**Crystals of space group P6_3mc: lattice parameter a, band gap and density**

For this table we took 12 crystals of space group P6_3mc and ran PBE+D3 calculations in SIESTA to get their lattice parameter a, band gap and density. We did not compute the mean atomic mass. We just read it off the chemical formula.

```
crystal	mean atomic mass (u)	a (Å)	band gap (eV)	density (g/cm³)
CdI2	122	4.26	2.25	5.60
GaTe	99	4.15	0.35	5.17
In3As2P	88	4.29	0.00	5.15
Cd2HgS3	87	4.15	0.71	5.79
GaSe	74	3.84	0.67	4.79
Zn2HgS3	71	3.89	0.93	5.60
LiZnSb	65	4.46	0.25	5.26
Ga2SeS	63	3.73	1.01	4.36
Mg2HgS3	58	4.08	1.40	4.05
GaS	51	3.63	1.58	3.80
ZnS	49	3.83	2.40	4.07
MgS	28	4.03	3.45	2.03
```

- Crystals whose density was higher usually had a mean atomic mass that was higher as well, with some exceptions.
- One exception was Zn2HgS3 against In3As2P. Zn2HgS3 had the higher density (5.60 g/cm³ against 5.15 g/cm³), yet its mean atomic mass was lower, 71 u against 88 u.
- We found that In3As2P was less dense than Zn2HgS3 even though its atoms were heavier. The reason was that they took up more room: 28.21 Å³ per atom against 21.11 Å³.
- The 7 crystals that contain sulfur had a mean density of 4.24 g/cm³, compared with 5.19 g/cm³ for the others.
- Of all the crystals, Cd2HgS3 had the highest density, 5.79 g/cm³, and MgS had the lowest density, 2.03 g/cm³.
- Down the group, GaS 3.80 g/cm³, GaSe 4.79 g/cm³, GaTe 5.17 g/cm³, each step gave a greater value of density than the one before.